The table below gives the degrees of spin polarisation near the Fermi level of 15 crystals of three elements, calculated with PBE in VASP. The geometries were taken from an earlier relaxation with PBEsol. Unlike the other values, the mean atomic mass is fixed by the formula and was not calculated.

```
crystal,structure,degree of spin polarisation (%),mean atomic mass (u)
MnZnTe2,P-3m1,0.3,94
BaRuO3,cubic perovskite,0.4,57
Mn3NiN,Pm-3m,0.7,48
RuBiO3,R3m,3.5,72
TaMnGe4,C2/m,10.6,88
FeCuBr4,Cmmm,14.2,73
MnRuAs,P-62m,31.6,77
Ni4Pd3Si,Pm,36.5,73
SrRuO3,Imma,37.0,47
Mn2Co2N,Cmmm,38.2,48
MnFe2Pd3,Pmmm,55.2,81
AlNi6Pd,P4/mmm,57.0,61
MnGa2Hg2,Fmmm,64.5,119
ZrTiSe4,P4/mmm,71.2,76
TaCrO4,Cmmm,98.2,49
```

Judged from this table, mean atomic mass and degree of spin polarisation near the Fermi level are not related in any obvious manner. The degree of spin polarisation near the Fermi level ranges from 0.3 % for MnZnTe2 to 98.2 % for TaCrO4.